For 9 crystals that contain gallium, the band gaps were calculated with MN15 in VASP. The results are given in the following table. The geometries were taken from an earlier relaxation with r2SCAN. The mean atomic mass listed in the table is obtained from the formula and not from the calculations.

| crystal | band gap (eV) | mean atomic mass (u) |
|---|---|---|
| GaAgTe2 (I-42d) | 2.219 | 108.2 |
| KGaTe2 (I-42d) | 3.111 | 91.0 |
| AlGaIn4As6 (P3m1) | 1.820 | 83.8 |
| Ga5SbAs4 (Imm2) | 2.162 | 77.0 |
| GaAs (zinc blende) | 2.781 | 72.3 |
| Zn2GaCuS4 (I-42m) | 4.332 | 49.0 |
| GaAlN2 (P-4m2) | 5.992 | 31.2 |
| GaAlN2 (P3m1) | 5.990 | 31.2 |
| GaAlN2 (I-42d) | 5.970 | 31.2 |

A tendency is apparent: where the band gap is larger, the mean atomic mass is usually lower. This does not hold for GaAgTe2 and AlGaIn4As6. The band gap is 2.219 eV for GaAgTe2 and 1.820 eV for AlGaIn4As6, whereas the mean atomic mass is 108.2 u for GaAgTe2 and 83.8 u for AlGaIn4As6, so that the mean atomic mass of GaAgTe2 is higher. For the 3 crystals in the table that contain nitrogen, the mean band gap amounts to 5.984 eV. The remaining crystals average 2.737 eV. The band gap ranges from 1.820 eV for AlGaIn4As6 to 5.992 eV for GaAlN2 (P-4m2).